Calculations with PBEsol in Quantum ESPRESSO gave the minimum direct gap and volume per atom of 9 crystals that contain gallium. These values are collected in the table. Unlike the other columns, the mean atomic mass is fixed by the formula. It was not calculated.

| crystal | structure | minimum direct gap (eV) | volume per atom (Å³) | mean atomic mass (u) |
|---|---|---|---|---|
| AlGa3As3P | R3m | 0.91 | 22.07 | 61.5 |
| Al2GaInP4 | I-42m | 1.64 | 21.46 | 45.3 |
| Ga3InP4 | P3m1 | 0.82 | 21.34 | 56.0 |
| YGaIn4N6 | Cm | 0.68 | 15.03 | 58.5 |
| LiGaF4 | P-43m | 5.56 | 12.60 | 25.4 |
| ScGa4InN6 | P3m1 | 1.00 | 12.50 | 43.6 |
| Ca2TaGaO6 | I4/m | 4.37 | 11.49 | 42.7 |
| YAl2GaN4 | Pmmm | 1.98 | 10.34 | 33.6 |
| ScGaB2N4 | Amm2 | 1.95 | 8.94 | 24.0 |

- In volume per atom, AlGa3As3P leads the table with 22.07 Å³. ScGaB2N4 comes last with 8.94 Å³.
- In most pairs of crystals, the one with the higher mean atomic mass also has the larger volume per atom.
- Check YGaIn4N6 and Al2GaInP4 for yourself. YGaIn4N6 has the higher mean atomic mass (58.5 u, against 45.3 u for Al2GaInP4), yet its volume per atom (15.03 Å³) is smaller than that of Al2GaInP4 (21.46 Å³).
- The mean volume per atom is 21.62 Å³ for the 3 crystals that contain phosphorus. It is 11.82 Å³ for the remaining ones.